# Results for bromine-doped crystals: change in volume per atom, maximum gap near the Fermi level and distance to the site's neighbours

I ran PBE calculations in the unnamed plane-wave code for 10 bromine-doped crystals, and the table gives their change in volume per atom, maximum gap near the Fermi level and distance to the site's neighbours.

| crystal | crystal structure | defect | change in volume (%) | max. gap near the Fermi level (eV) | mean distance to neighbours (Å) |
|---|---|---|---|---|---|
| Ge3PbTe2SeS | Pm | Br-doped, cell of 32 atoms | 0.974 | 0.463 | 3.15 |
| KSbSe2 | P2/c | Br-doped, cell of 32 atoms | -0.694 | 0.822 | 3.26 |
| Zr2TeSO2 | P2_1 | Br-doped, cell of 24 atoms | 1.051 | 1.547 | 2.76 |
| Mg4TeSe3 | R3m | Br-doped, −3% biaxial strain in the (0001) plane, cell of 32 atoms | 1.230 | 1.090 | 2.78 |
| Zn2SeS | P3m1 | Br-doped, +1% biaxial strain in the (0001) plane, cell of 36 atoms | 0.901 | 1.326 | 2.72 |
| Mg3Zn2O5 | R-3m | Br-doped, cell of 40 atoms | 6.341 | 2.068 | 2.47 |
| Pb4SeS3 | R-3m | Br-doped, cell of 32 atoms | 1.595 | 0.314 | 3.19 |
| MnS | R-3m | Br-doped, cell of 28 atoms | 1.101 | 0.917 | 2.83 |
| RbCa2AsSe | I-4m2 | Br-doped, cell of 25 atoms | 1.093 | 0.213 | 2.90 |
| Cd6Te2SeS3 | P31m | Br-doped, cell of 36 atoms | 2.700 | 0.305 | 3.01 |

At the top of the distance to the site's neighbours range is Br-doped KSbSe2 with 3.26 Å, and at the bottom is Br-doped Mg3Zn2O5 with 2.47 Å. Where the distance to the site's neighbours is larger, the maximum gap near the Fermi level is mostly smaller. Br-doped KSbSe2 does not follow this: its distance to the site's neighbours is larger than that of Br-doped RbCa2AsSe (3.26 Å against 2.90 Å), yet its maximum gap near the Fermi level is larger (0.822 eV against 0.213 eV). The 7 crystals that contain selenium have a mean distance to the site's neighbours of 3.00 Å, the others a mean of 2.69 Å.